### Table of crystals that contain phosphorus with Debye temperature and elastic constant C33

The table lists Debye temperature and elastic constant C33 for 16 crystals that contain phosphorus. We compute all values with PET-OMat-S in UPET.

```
crystal     structure  elastic Debye temperature (K)  C33 (GPa)
In3SbP2          P3m1                         236.65       92.3
Ga2TlP3         I-4m2                         304.74       95.4
LaEuVPO8        I-4m2                         367.86      263.2
Al2BAs2P         P3m1                         467.96      192.0
SrTiNi2P2         R3m                         374.80      130.6
AlB3As2P2         R3m                         554.04      244.2
Al6SbP5          P3m1                         451.41      156.0
InBPN             R3m                         498.30      296.1
In2AsP          P-4m2                         261.59       77.4
Ta2WMoP4         P3m1                         475.04      472.4
Li2AlPTe       P4/mmm                         313.64       58.0
Al8P3N5          P3m1                         596.76      239.0
NbMnP2          P-3m1                         525.94      349.8
Sn2PN            R-3m                         319.19      145.2
TaP           WC type                         441.31      439.3
Al3Ga2As4P        R3m                         372.11      136.7
```

The Debye temperature and the elastic constant C33 tend to rise together here: a higher Debye temperature usually comes with a higher elastic constant C33. Not every pair follows the pattern. For Al8P3N5 and TaP, the Debye temperatures are 596.76 K and 441.31 K, so Al8P3N5 has the higher Debye temperature, yet the elastic constants C33 are 239.0 GPa and 439.3 GPa, and the elastic constant C33 of Al8P3N5 is the lower one. We split the table: 3 crystals contain boron and average 506.77 K for the Debye temperature, the remaining ones 387.77 K. A close match in Debye temperature (467.96 K for Al2BAs2P, 475.04 K for Ta2WMoP4) goes with a clear difference in elastic constant C33 (192.0 GPa against 472.4 GPa).